Computed mean nearest-neighbour distance, minimum direct gap and energy above the bulk for single layers that contain selenium

The table lists the mean nearest-neighbour distance, minimum direct gap and energy above the bulk of 8 single layers that contain selenium, calculated with rVV10 in the unnamed plane-wave code.

```
crystal     mean nearest-neighbour distance (Å)  minimum direct gap (eV)  energy above the bulk (J/m²)
CdSnSeS                                  2.6361                      1.0                          0.37
Ga4Se3S                                  2.4546                      1.8                          0.31
Pt4SeS3O4                                2.2484                      1.1                          0.84
Zr2Hf3SeS9                               2.5789                      1.1                          0.36
PbSeO3                                   1.8593                      3.7                          0.78
GaInSe2                                  2.6082                      1.4                          0.33
Bi4Se3S3                                 2.7568                      1.1                          0.59
W2Mo3Se7S3                               2.5040                      1.5                          0.45
```

The mean nearest-neighbour distance and the minimum direct gap tend to run in opposite directions: a larger mean nearest-neighbour distance usually comes with a smaller minimum direct gap. GaInSe2 and Pt4SeS3O4 run against this tendency. The mean nearest-neighbour distance is 2.6082 Å for GaInSe2 and 2.2484 Å for Pt4SeS3O4, but the minimum direct gap of GaInSe2, 1.4 eV, is larger than that of Pt4SeS3O4, 1.1 eV.